Using VASP 6.6.1 and PBE, we obtained the band gap, volume per atom and density of 10 crystals of space group Imm2, listed in the table that follows.

| crystal | band gap (eV) | volume per atom (Å³) | density (g/cm³) |
|---|---|---|---|
| Be3Te2S | 1.71 | 19.75 | 4.404 |
| Al2InN3 | 1.64 | 12.20 | 4.781 |
| Be3Te2Se | 1.94 | 20.85 | 4.795 |
| PbS | 0.89 | 36.72 | 5.410 |
| ZnGe2N4 | 0.00 | 11.59 | 5.458 |
| In3PN2 | 0.00 | 19.02 | 5.870 |
| TiTe2 | 0.00 | 27.21 | 6.166 |
| GaAs | 0.00 | 19.37 | 6.201 |
| RhN | 0.00 | 12.16 | 7.982 |
| HfC | 0.25 | 16.04 | 9.859 |

Broadly, where the density is higher, the band gap is smaller. One departure concerns HfC and ZnGe2N4. With 9.859 g/cm³, HfC has a higher density than ZnGe2N4 with 5.458 g/cm³, but its band gap is larger: 0.25 eV compared with 0.00 eV. Although their density is nearly identical, 5.410 g/cm³ for PbS and 5.458 g/cm³ for ZnGe2N4, the two differ clearly in band gap, with 0.89 eV and 0.00 eV.